The table lists the work function, surface energy and density of states near the Fermi level of 10 films that contain germanium, calculated with PBEsol in GPAW.

```
crystal,crystal structure,film,work function (eV),surface energy (J/m²),DOS within 0.2 eV of the Fermi level (states/eV per atom)
GeC3(100),Imm2,4.2 Å,5.0,1.111,0.20
IrRuGe2(010),Pmn2_1,5.9 Å,5.0,2.491,1.22
Ru2SiGe(110),P4/mmm,4.2 Å,4.9,1.884,0.91
PtGe4(100),P4/nbm,12.0 Å,4.6,0.991,0.45
TiGe2(010),Fddd,8.5 Å,4.5,1.554,0.55
GeP3(10-11),R-3m,15.4 Å,4.5,0.568,0.21
GeSb(001),rock salt,8.6 Å,4.4,0.427,0.50
ScAgGe(10-10),P-62m,9.8 Å,4.4,1.636,0.61
TiWGe(10-10),P-62m,6.1 Å,4.3,2.405,0.95
VMo2Si5Ge(010),Cm,6.8 Å,4.3,2.262,0.73
```

The density of states near the Fermi level and the surface energy tend to increase together: crystals with a higher density of states near the Fermi level mostly have a higher surface energy. This does not hold for GeSb(001) and GeC3(100): GeSb(001) has the higher density of states near the Fermi level of the two, 0.50 states/eV per atom compared with 0.20 states/eV per atom, while its surface energy of 0.427 J/m² is lower than the 1.111 J/m² of GeC3(100). With 2.491 J/m², IrRuGe2(010) has the highest surface energy in the table, while GeSb(001) has the lowest, 0.427 J/m².